Crystals that contain titanium: minimum direct gap and mean nearest-neighbour distance

The table below gives calculated values of the minimum direct gap and mean nearest-neighbour distance for 11 crystals that contain titanium. All calculations used r2SCAN as implemented in the unnamed code.

```
crystal     structure  minimum direct gap (eV)  mean nearest-neighbour distance (Å)
HfTiSe4         P-4m2                      0.3                                2.604
Zr2HfTiSe8      I-42m                      0.6                                2.568
TiZnCuAgS4        I-4                      1.1                                2.325
KScTi2O6        Fm-3m                      1.5                                2.080
NaLaTi2O6        Cmmm                      2.4                                2.074
NaLaTi2O6      P4/mmm                      2.6                                2.082
ZrTi3O8          C222                      2.7                                1.941
HfTiO4           Pmmn                      2.7                                1.972
Zr2TiSnO8       I-42m                      2.7                                1.981
SrCaTi2O6        Amm2                      2.8                                2.016
Li8TiO6        P6_3cm                      4.7                                1.897
```

Of all entries, HfTiSe4 has the largest mean nearest-neighbour distance (2.604 Å) and Li8TiO6 the smallest (1.897 Å). Across the table, minimum direct gap and mean nearest-neighbour distance broadly move in opposite directions. For SrCaTi2O6 and ZrTi3O8, the trend does not hold: the minimum direct gap is 2.8 eV for SrCaTi2O6 and 2.7 eV for ZrTi3O8, whereas the mean nearest-neighbour distance is 2.016 Å and 1.941 Å, respectively, so the mean nearest-neighbour distance of SrCaTi2O6 is larger.